Results for point defects in crystals that contain carbon: maximum atomic spin moment and outward shift of the neighbours

For 6 point defects in crystals that contain carbon, the maximum atomic spin moment and outward shift of the neighbours were calculated with PBE using the unnamed code. The results are collected in the following table.

```
crystal      crystal structure                                             defect  max. spin moment of an atom (μB)  mean outward shift of neighbours (Å)
Fe8CN                    Fm-3m                  C-on-N antisite, cell of 40 atoms                             3.043                                  0.00
Al2Fe3Mo3C2              P-4m2  Al-on-Mo antisite (site 1 of 2), cell of 30 atoms                             1.765                                 -0.05
Ca3VAs2C                 P-6m2                 As-on-C antisite, cell of 28 atoms                             1.319                                  0.51
V3Al3C4O4                   Pm          C vacancy (site 2 of 4), cell of 27 atoms                             1.125                                  0.09
SiC                   wurtzite                       Si vacancy, cell of 47 atoms                             0.243                                  0.17
MgNi3C                   Pm-3m                        C vacancy, cell of 34 atoms                             0.165                                 -0.06
```

The crystals the As-on-C antisite in Ca3VAs2C and the C vacancy in MgNi3C mark the two ends of the range in outward shift of the neighbours, with 0.51 Å and -0.06 Å, respectively. No clear relation between outward shift of the neighbours and maximum atomic spin moment can be seen in this table.